Surface energy, net spin moment per atom and mean nearest-neighbour distance of films that contain iron

Calculated values (PBEsol, Quantum ESPRESSO) of the surface energy, net spin moment per atom and mean nearest-neighbour distance for 9 films that contain iron follow.

```
crystal,crystal structure,film,surface energy (J/m²),net moment per atom (μB),mean nearest-neighbour distance (Å)
Fe3Pd(110),Fm-3m,8.3 Å,2.2,2.22,2.4694
Fe2AsI(11-20),P-6m2,7.5 Å,0.5,1.29,2.4074
FeNi(11-20),R-3m,6.2 Å,2.6,1.77,2.4042
FeCo(11-20),R-3m,7.5 Å,2.7,2.18,2.3906
ZnCrFeCo(110),F-43m,6.1 Å,2.0,1.48,2.3770
FeCoP(001),Pnma,12.9 Å,2.4,0.68,2.1635
BaFe2S2O(100),Pmmn,3.8 Å,0.5,0.99,2.0363
FeB(110),I4_1/amd,5.1 Å,2.6,0.75,1.9178
FeCoB2(010),Pmc2_1,7.8 Å,3.5,0.47,1.9071
```

Net spin moment per atom ranges from 0.47 μB for FeCoB2(010) to 2.22 μB for Fe3Pd(110). On the whole, sorting by mean nearest-neighbour distance also sorts by net spin moment per atom, with some departures.

The tendency fails for Fe2AsI(11-20) and FeCo(11-20). Although Fe2AsI(11-20) has the larger mean nearest-neighbour distance (2.4074 Å against 2.3906 Å), its net spin moment per atom is smaller (1.29 μB against 2.18 μB). Compare Fe2AsI(11-20) and FeCo(11-20): mean nearest-neighbour distance 2.4074 Å and 2.3906 Å, net spin moment per atom 1.29 μB and 2.18 μB. Similar in one, clearly apart in the other.